Calculated formation energy, volume per atom and band gap of crystals that contain germanium

For 11 crystals that contain germanium, the formation energy, volume per atom and band gap were calculated with PBE+D3(BJ) using CP2K 2026.2, and the results are collected below. The mean atomic mass was obtained from the formula of each crystal, not calculated.

| crystal | mean atomic mass (u) | formation energy (eV/atom) | volume per atom (Å³) | band gap (eV) |
|---|---|---|---|---|
| Ge2Sn (Cm) | 87.99 | 0.0506 | 27.21 | 0.000 |
| Cs3LiGe4 (Pnma) | 87.02 | −0.2745 | 34.88 | 1.041 |
| SrGeAs2 (P3m1) | 77.52 | −0.1069 | 31.46 | 0.000 |
| GeSn4C3 (P-4m2) | 72.94 | 0.8353 | 19.05 | 0.000 |
| GeSnSeC (R3m) | 70.58 | 0.7252 | 22.31 | 0.000 |
| GeSeS (Ima2) | 61.22 | −0.2677 | 26.93 | 0.987 |
| GeSnCO (R3m) | 54.84 | 0.0511 | 15.06 | 0.437 |
| Si4GeSnC2 (Pm) | 40.96 | 0.3231 | 16.67 | 0.315 |
| Ge3N4 (I-43d) | 39.13 | −0.0721 | 11.53 | 1.679 |
| GeO2 (Ima2) | 34.88 | −1.4604 | 18.96 | 3.366 |
| MgGeN2 (Pna2_1) | 31.24 | −0.6461 | 12.04 | 2.701 |

- In most cases, the higher the formation energy, the smaller the band gap.
- The trend does not hold for GeSnCO and SrGeAs2, among others: GeSnCO has the higher formation energy of the two (0.0511 eV/atom against −0.1069 eV/atom) but a larger band gap (0.437 eV against 0.000 eV).
- Averaged over the 5 crystals that contain tin, the band gap is 0.150 eV, against 1.629 eV for the rest.

Band gaps calculated with PBE+D3(BJ) are usually smaller than measured ones.